Calculated minimum optical phonon frequency, maximum zone-centre phonon frequency without LO shift and lattice parameter a of crystals with the cubic Laves structure

Using VASP 6.6.1 and PBE, we calculated the minimum optical phonon frequency, maximum zone-centre phonon frequency without LO shift and lattice parameter a of 10 crystals with the cubic Laves structure, and the table that follows lists them for each crystal.

| crystal | min. optical phonon at Γ (cm⁻¹) | max. phonon at Γ, no LO shift (cm⁻¹) | a (Å) |
|---|---|---|---|
| Li2Mg | 82 | 488 | 7.81 |
| HfV2 | -79 | 256 | 7.31 |
| HfW2 | 127 | 265 | 7.62 |
| HfMo2 | 137 | 332 | 7.57 |
| ZrW2 | 133 | 256 | 7.66 |
| HfCr2 | 159 | 347 | 7.08 |
| LaSc2 | -122 | 153 | 9.02 |
| LiAg2 | 19 | 240 | 7.81 |
| Hg2Bi | -35 | 125 | 8.69 |
| HfTa2 | -27 | 228 | 7.84 |

If you plot the maximum zone-centre phonon frequency without LO shift against the lattice parameter a, most points follow a falling trend, so a larger lattice parameter a usually means a lower maximum zone-centre phonon frequency without LO shift. Contrary to this tendency, Li2Mg has a larger lattice parameter a than HfV2 (7.81 Å against 7.31 Å), while its maximum zone-centre phonon frequency without LO shift is higher (488 cm⁻¹ against 256 cm⁻¹). Compare Li2Mg and HfTa2: their lattice parameter a is almost the same (7.81 Å and 7.84 Å), but their maximum zone-centre phonon frequency without LO shift clearly differs, 488 cm⁻¹ against 228 cm⁻¹. The series HfCr2 7.08 Å, HfMo2 7.57 Å, HfW2 7.62 Å shows what happens when one element moves down its group: the lattice parameter a rises with every step.

When you look through the phonon frequencies in the table, keep in mind that a negative value stands for an imaginary frequency, so any such value shows that the structure is not stable in this form.